This table covers 12 films that contain tellurium. For each crystal it gives work function, surface energy and band gap. The values come from PBE calculations run in Quantum ESPRESSO.

| crystal | crystal structure | film | work function (eV) | surface energy (J/m²) | band gap (eV) |
|---|---|---|---|---|---|
| HfSiTe(100) | P4/nmm | 9.1 Å | 4.21 | 1.42 | 0.000 |
| MnZnTe2(10-10) | P-3m1 | 7.1 Å | 4.79 | 0.21 | 0.000 |
| MgTe2(111) | Pa-3 | 4.1 Å | 4.73 | 0.66 | 0.000 |
| LaSbTe(100) | P4/nmm | 11.1 Å | 4.35 | 0.78 | 0.000 |
| CoTe2(010) | Pnnm | 9.4 Å | 4.76 | 0.39 | 0.000 |
| TaNbTeC(100) | Imm2 | 4.8 Å | 4.08 | 1.06 | 0.000 |
| PdTe2(10-10) | CdI2 type | 14.2 Å | 4.79 | 0.36 | 0.000 |
| ZrTe(001) | Pnma | 3.5 Å | 4.02 | 1.05 | 0.000 |
| ReTeS(001) | F-43m | 5.1 Å | 4.74 | 0.50 | 0.000 |
| RuTe2(100) | Pnnm | 5.3 Å | 4.61 | 1.35 | 0.000 |
| Ni2SbTe2(11-20) | P6_3/mmc | 3.9 Å | 4.35 | 0.50 | 0.000 |
| PtTeSe(11-20) | P3m1 | 7.8 Å | 4.93 | 0.78 | 0.000 |

The surface energy ranges from 0.21 J/m² for MnZnTe2(10-10) to 1.42 J/m² for HfSiTe(100). The work function and the surface energy mostly move in opposite directions. Where the work function is larger, the surface energy is usually lower. The tendency does not hold for every pair. For PtTeSe(11-20), the work function is larger than for CoTe2(010) (4.93 eV and 4.76 eV), but the surface energy is higher (0.78 J/m² and 0.39 J/m²).